### Calculated volume per atom and density of crystals that contain sulfur

For 10 crystals that contain sulfur we collect here the volume per atom and density, obtained from calculations with r2SCAN+SOC in the unnamed plane-wave code. The mean atomic mass is not a result of the calculations. It follows directly from the chemical formula.

| crystal | structure | mean atomic mass (u) | volume per atom (Å³) | density (g/cm³) |
|---|---|---|---|---|
| Cu3SbS4 | I-42m | 55.08 | 19.355 | 4.726 |
| Zn6Te3SeS2 | P31m | 76.51 | 24.501 | 5.186 |
| Zn3CdTe2SeS | Cm | 84.35 | 26.174 | 5.351 |
| Cd6Te3SeS2 | P31m | 100.03 | 30.688 | 5.413 |
| CuSbS2 | R-3m | 62.36 | 18.892 | 5.481 |
| Zn3PbTe2SeS | Cm | 96.20 | 27.343 | 5.842 |
| Zn3HgTe2SeS | Cm | 95.37 | 26.213 | 6.042 |
| GaAuS2 | I-42d | 82.70 | 21.038 | 6.528 |
| Hg6Te3SeS2 | P31m | 144.12 | 30.934 | 7.736 |
| Hf2S | P6_3/mmc | 129.68 | 19.330 | 11.140 |

In this set, no crystal exceeds Hf2S in density (11.140 g/cm³), and none falls below Cu3SbS4 (4.726 g/cm³). On the whole, the mean atomic mass is higher in crystals whose density is higher, although not in every case. A counterexample is provided by GaAuS2 and Cd6Te3SeS2. With a density of 6.528 g/cm³, GaAuS2 lies above Cd6Te3SeS2 at 5.413 g/cm³, but its mean atomic mass, at 82.70 u, is lower than the 100.03 u found for Cd6Te3SeS2. Why is Cd6Te3SeS2 less dense than GaAuS2 when its atoms are heavier? They take up more room, 30.688 Å³ per atom against 21.038 Å³, and since density is mass over volume, that settles it. It is instructive to look at Cd6Te3SeS2 and CuSbS2. Their density hardly differs (5.413 g/cm³, 5.481 g/cm³), but the mean atomic mass of Cd6Te3SeS2 is 100.03 u and that of CuSbS2 is 62.36 u.